Computed distance to the site's neighbours, change in volume per atom and substitution energy, carbon-doped crystals that contain sulfur

For 6 carbon-doped crystals that contain sulfur, distance to the site's neighbours, change in volume per atom and substitution energy were calculated with PBEsol, using the unnamed plane-wave code. The results are collected below.

```
crystal    crystal structure                     defect  mean distance to neighbours (Å)  change in volume (%)  substitution energy (eV)
SnS2                   Fd-3m  C-doped, cell of 24 atoms                           2.2129                -0.502                     5.238
ZnS                 wurtzite  C-doped, cell of 48 atoms                           2.0878                -1.420                     6.176
V5S4                    I4/m  C-doped, cell of 27 atoms                           2.1484                -1.639                     2.357
CuSbS2                  Pnma  C-doped, cell of 32 atoms                           2.0208                -2.119                     4.169
Cu2ZnSnS4                I-4  C-doped, cell of 32 atoms                           1.9774                -2.663                     4.128
ZrP2S6                P4_2/m  C-doped, cell of 36 atoms                           1.8253                -3.416                     2.489
```

No crystal in the table exceeds the distance to the site's neighbours of C-doped SnS2, 2.2129 Å, and none falls below that of C-doped ZrP2S6, 1.8253 Å. A larger distance to the site's neighbours tends to come with a larger change in volume per atom. The trend does not always hold. C-doped V5S4 has a larger distance to the site's neighbours than C-doped ZnS (2.1484 Å against 2.0878 Å), yet its change in volume per atom is smaller: -1.639 % compared with -1.420 %. Each defect is neutral. Its energy assumes that atoms are exchanged with the pure elements.